### Log entry: mean nearest-neighbour distance and density of crystals that contain platinum

Table of mean nearest-neighbour distance and density for 14 crystals that contain platinum. The calculations were done in LAMMPS 22 Jul 2025 with MEAM. Mean atomic mass is worked out from the formula, not computed in the runs.

| crystal | structure | mean atomic mass (u) | mean nearest-neighbour distance (Å) | density (g/cm³) |
|---|---|---|---|---|
| AlPt3 | Cu3Au type | 153.06 | 2.736 | 17.55 |
| FePt | Imm2 | 125.46 | 2.634 | 15.52 |
| FePt3 | Cmmm | 160.27 | 2.718 | 18.68 |
| TiPt | Pmma | 121.47 | 2.764 | 12.76 |
| AlPt | R-3m | 111.03 | 2.594 | 12.51 |
| Ni5Pt | Pmmm | 81.42 | 2.494 | 11.62 |
| FePt | CsCl type | 125.46 | 2.563 | 16.07 |
| TiPt8 | I4/mmm | 178.72 | 2.770 | 19.58 |
| NiPt3 | C2/c | 160.98 | 2.683 | 18.94 |
| Ni3Pt | Cmmm | 92.79 | 2.546 | 12.70 |
| Ni3Pt | Cu3Au type | 92.79 | 2.567 | 12.89 |
| Cu2Pt | C2/m | 107.39 | 2.578 | 13.70 |
| CoPt3 | Cu3Au type | 161.04 | 2.727 | 18.65 |
| NiPt | CsCl type | 126.89 | 2.552 | 16.47 |

Of all crystals in the table, TiPt8 has the largest mean nearest-neighbour distance (2.770 Å) and Ni5Pt the smallest mean nearest-neighbour distance (2.494 Å). On the whole, crystals with a higher mean atomic mass also have a larger mean nearest-neighbour distance, though not every pair follows this. NiPt3 and TiPt don't fit this. The mean atomic mass of NiPt3 is higher (160.98 u vs. 121.47 u), but its mean nearest-neighbour distance of 2.683 Å is smaller than the 2.764 Å of TiPt.